Calculated volume per atom and density of crystals that contain silicon

The table below lists the volume per atom and density of 13 crystals that contain silicon, all calculated at the PBEsol level with the unnamed code.

| crystal | volume per atom (Å³) | density (g/cm³) |
|---|---|---|
| SiC4 (R-3m) | 7.53 | 3.4 |
| SiGeO4 (C2/m) | 9.56 | 4.8 |
| CaMn2Si4O12 (C2) | 11.16 | 3.6 |
| ZrNiSi2Ge2 (C2) | 15.40 | 6.3 |
| LaPt2Si2 (P4/nmm) | 17.89 | 10.9 |
| SiGe3O8 (P1) | 19.19 | 2.7 |
| La2NiSiSe6 (P4/mmm) | 21.85 | 6.4 |
| Si5Sn (P3m1) | 22.17 | 3.2 |
| SiGe15 (P3m1) | 22.60 | 5.1 |
| Si4Ge7Sn (Cm) | 22.64 | 4.5 |
| SiSn (C2/c) | 24.11 | 5.1 |
| SiGe2Pb (Ima2) | 26.00 | 6.1 |
| Cd2Cu4Si2Te7Se (P1) | 26.83 | 5.8 |

The volume per atom is largest for Cd2Cu4Si2Te7Se, with 26.83 Å³, and smallest for SiC4, with 7.53 Å³. Knowing the density of a crystal in this set would tell one little about its volume per atom. For any crystal, the density follows from two quantities alone: the mean atomic mass and the volume per atom. The former in u divided by the latter in Å³, times 1.6605, yields g/cm³. For the other crystals the mean volume per atom is 20.70 Å³, while for the 3 that contain oxygen it is 13.30 Å³.

The calculations leave open whether every crystal considered here can be produced, and certain of them are known only as hypothetical structures.